### Minimum optical phonon frequency and maximum zone-centre phonon frequency without LO shift of crystals of two elements

Calculated minimum optical phonon frequency and maximum zone-centre phonon frequency without LO shift for 8 crystals of two elements (PET-MAD-S 1.6, UPET). The mean atomic mass needs no calculation beyond the formula.

```
crystal    structure  min. optical phonon at Γ (cm⁻¹)  max. phonon at Γ, no LO shift (cm⁻¹)  mean atomic mass (u)
SrIr2    cubic Laves                           -31.28                                   170                157.35
Ge3Sb5          P4mm                            52.84                                   187                103.34
Ta5Nb           P2/m                            62.13                                   159                166.28
TaNb5           P2/m                            64.46                                   161                107.58
Si3Pb           P3m1                            69.10                                   456                 72.86
ZrIr3     Cu3Au type                           129.76                                   209                166.97
TaBe2    cubic Laves                           151.76                                   616                 66.32
TiMo3           Immm                           177.77                                   283                 83.93
```

There is a general tendency here for a higher maximum zone-centre phonon frequency without LO shift to go with a lower mean atomic mass. Compare ZrIr3 with TaNb5: ZrIr3 has the higher maximum zone-centre phonon frequency without LO shift (209 cm⁻¹ against 161 cm⁻¹) but the higher mean atomic mass (166.97 u against 107.58 u). Negative values in the phonon table stand for imaginary frequencies. These show that the structure is not stable in this form.